**Calculated volume per atom and density for crystals of three elements**

The volume per atom and density shown here for 9 crystals of three elements were obtained by calculation, with MACE-MPA-0 as the method and MACE as the program. Unlike the other columns, the mean atomic mass needs no calculation beyond the chemical formula.

| crystal | mean atomic mass (u) | volume per atom (Å³) | density (g/cm³) |
|---|---|---|---|
| YAl3O6 (Cm) | 27 | 11.35 | 3.89 |
| Ti3CrN4 (C2/m) | 31 | 9.24 | 5.65 |
| Ga2InN3 (Imm2) | 49 | 12.96 | 6.33 |
| Na4HgP2 (R-3m) | 51 | 26.09 | 3.22 |
| LuYN2 (P-3m1) | 73 | 14.12 | 8.58 |
| Co2NiPt (P3m1) | 93 | 12.51 | 12.34 |
| PdIr3Si4 (Pm) | 99 | 14.62 | 11.29 |
| KSnI3 (cubic perovskite) | 108 | 48.79 | 3.67 |
| CuAuPd (P2/m) | 122 | 15.37 | 13.22 |

As a rule, though not a strict one, the crystals with a larger volume per atom are also those with a higher mean atomic mass. One exception is Na4HgP2 compared with Co2NiPt. Although the volume per atom of Na4HgP2 is larger, at 26.09 Å³ against 12.51 Å³, its mean atomic mass of 51 u is lower than the 93 u of Co2NiPt.